We ran SevenNet-0 calculations in SevenNet 0.13.0 on 17 crystals of space group Cm and collected their shear modulus and volume per atom in the table below.

| crystal | shear modulus (GPa) | volume per atom (Å³) |
|---|---|---|
| Ga2InSb3 | 14 | 32.20 |
| Cd7HgSe8 | 12 | 30.11 |
| Zr2Sn2Te3SeS4 | 9 | 28.27 |
| Al3In3SbAs4P | 22 | 26.85 |
| Mg3HgS4 | 19 | 24.07 |
| AlGa2As3 | 29 | 23.70 |
| Al3GaSe6 | 22 | 22.89 |
| Si7Ge3 | 38 | 21.30 |
| Si6Ge3C | 36 | 19.06 |
| TaAg2Pt2 | 45 | 16.57 |
| ZrSiN2O | 53 | 14.60 |
| Hf3VO8 | 45 | 14.13 |
| Hf2TiVO8 | 48 | 13.52 |
| MgZn4CdO6 | 36 | 13.06 |
| Mg3In2SiO8 | 54 | 11.77 |
| NbSiC2 | 33 | 11.63 |
| YSc4Al2N7 | 107 | 11.25 |

Where the shear modulus is higher, the volume per atom is usually smaller. For ZrSiN2O and NbSiC2 the rule breaks down. The shear modulus is 53 GPa for ZrSiN2O and 33 GPa for NbSiC2, while the volume per atom is 14.60 Å³ for ZrSiN2O and 11.63 Å³ for NbSiC2, so the volume per atom of ZrSiN2O is larger. TaAg2Pt2 and MgZn4CdO6 are another exception: TaAg2Pt2 has the higher shear modulus (45 GPa against 36 GPa), yet its volume per atom is larger (16.57 Å³ against 13.06 Å³). The shear modulus ranges from 9 GPa for Zr2Sn2Te3SeS4 up to 107 GPa for YSc4Al2N7. The mean shear modulus is 14 GPa among the 3 crystals that contain selenium and 41 GPa among the rest.